For 11 point defects in crystals that contain phosphorus, the defect formation energy, maximum shift of a host atom and maximum gap near the Fermi level were calculated with r2SCAN in VASP. The results are given in the following table.

| crystal | crystal structure | defect | defect formation energy (eV) | max. shift of a host atom (Å) | max. gap near the Fermi level (eV) |
|---|---|---|---|---|---|
| AlIn4AsP4 | R3m | Li interstitial, cell of 31 atoms | 0.273 | 0.096 | 1.123 |
| ZnGeP2 | I-42d | Zn-on-Ge antisite, cell of 32 atoms | 1.114 | 0.062 | 1.324 |
| Ba2TlPCl2 | P-6m2 | Tl-on-Ba antisite, cell of 24 atoms | 2.213 | 1.649 | 0.398 |
| Al4SbAsP2 | R3m | As-on-Al antisite (next to 4 P), cell of 32 atoms | 2.746 | 0.150 | 0.206 |
| Al4SbAs2P | Pmm2 | P-on-Al antisite (next to 2 As, 1 P and 1 Sb), cell of 32 atoms | 2.956 | 0.135 | 0.329 |
| Al2Ga3As4P | R3m | P-on-Al antisite (next to 1 As and 3 P), cell of 30 atoms | 3.327 | 0.098 | 0.488 |
| Al3As2P | I-4m2 | P interstitial, cell of 31 atoms | 3.556 | 1.226 | 0.762 |
| Al2Ga3InP6 | Pmm2 | P vacancy (site 6 of 6), cell of 23 atoms | 3.915 | 0.744 | 0.550 |
| Ca3PI3 | I4_132 | P vacancy, cell of 27 atoms | 4.848 | 0.099 | 1.313 |
| Al4As3P | P-43m | P vacancy, cell of 31 atoms | 5.024 | 0.140 | 1.395 |
| B6P | R-3m | P vacancy, cell of 27 atoms | 6.623 | 0.077 | 0.426 |

The values of defect formation energy do not follow those of maximum gap near the Fermi level in any recognizable pattern here. At 6.623 eV, the defect formation energy of the P vacancy in B6P is the highest in this set. That of the Li interstitial in AlIn4AsP4, at 0.273 eV, is the lowest. The maximum gap near the Fermi level is nearly the same for the Zn-on-Ge antisite in ZnGeP2 and the P vacancy in Ca3PI3 (1.324 eV and 1.313 eV), but their defect formation energies differ clearly, at 1.114 eV and 4.848 eV. All defects considered are neutral. Their energies are given for atoms exchanged with the pure elements.